# Formation energy, longitudinal speed of sound and elastic constant C13 for crystals of space group P4/mmm that contain oxygen

For 17 crystals of space group P4/mmm that contain oxygen, the table gives the formation energy, longitudinal speed of sound and elastic constant C13, as calculated with SevenNet-l3i5 in SevenNet 0.13.0.

```
crystal     formation energy (eV/atom)  longitudinal speed of sound (km/s)  C13 (GPa)
ZnCuO2                           −0.65                                 5.9         27
Ba2CeNbO6                        −2.92                                 5.7         67
BaZr2PbO6                        −2.80                                 6.1         80
NbRuPb2O6                        −1.49                                 5.3        104
ZrHfPb2O6                        −2.46                                 5.4         87
Ba2TaAlO6                        −2.94                                 6.2         99
NaAgO                            −0.71                                 4.2         25
TiSnPb2O6                        −1.82                                 5.5         99
LaLuAl2O6                        −3.22                                 6.9        135
Na2TaNbO6                        −2.51                                 7.7         72
SrAl2PbO6                        −2.21                                 6.0        124
NaAuO                            −0.71                                 3.3         27
Sc2TiAlO6                        −2.74                                 8.6        114
LaGa2BiO6                        −1.97                                 6.0        133
KRu2BiO6                         −1.03                                 5.8        161
Sr2HfRuO6                        −2.55                                 6.4         95
Ba3Ti2TaO9                       −3.05                                 6.1         83
```

Of all entries, ZnCuO2 has the highest formation energy and LaLuAl2O6 the lowest: −0.65 eV/atom and −3.22 eV/atom. Crystals with a higher longitudinal speed of sound mostly have a lower formation energy. Na2TaNbO6 and Ba3Ti2TaO9 go against this. Na2TaNbO6 has the higher longitudinal speed of sound (7.7 km/s against 6.1 km/s), yet its formation energy is higher: −2.51 eV/atom against −3.05 eV/atom. Of the crystals, 4 contain barium. Their mean formation energy is −2.93 eV/atom, against −1.85 eV/atom for the others.